The table lists 8 films with (100) faces together with their ionisation energy, surface energy and band gap, calculated with PBE in VASP.

```
crystal         crystal structure    film  ionisation energy (eV)  surface energy (J/m²)  band gap (eV)
SrI2(100)                    Pnma  18.9 Å                     6.3                   0.07            3.8
Cs2S3(100)                 Cmc2_1   7.8 Å                     4.1                   0.14            1.7
MnCdTe2(100)               Pmn2_1   6.9 Å                     4.8                   0.25            0.5
In2SeS2(100)                   C2  14.8 Å                     5.9                   0.26            0.5
Na3Ag2Cl5(100)               C2/m   5.7 Å                     6.2                   0.36            2.3
BaSn2PbO6(100)              I-42m   8.8 Å                     5.7                   0.94            1.0
Sc3GaN4(100)               I4/mmm   9.0 Å                     3.8                   0.99            0.9
HfO2(100)                I4_1/amd   6.0 Å                     6.4                   1.03            4.0
```

With respect to the ionisation energy, the extremes are HfO2(100) at 6.4 eV and Sc3GaN4(100) at 3.8 eV. The band gap and the ionisation energy tend to rise together across the table. An exception is Cs2S3(100) compared with In2SeS2(100). Although Cs2S3(100) has the larger band gap, 1.7 eV against 0.5 eV, its ionisation energy of 4.1 eV is lower than the 5.9 eV of In2SeS2(100).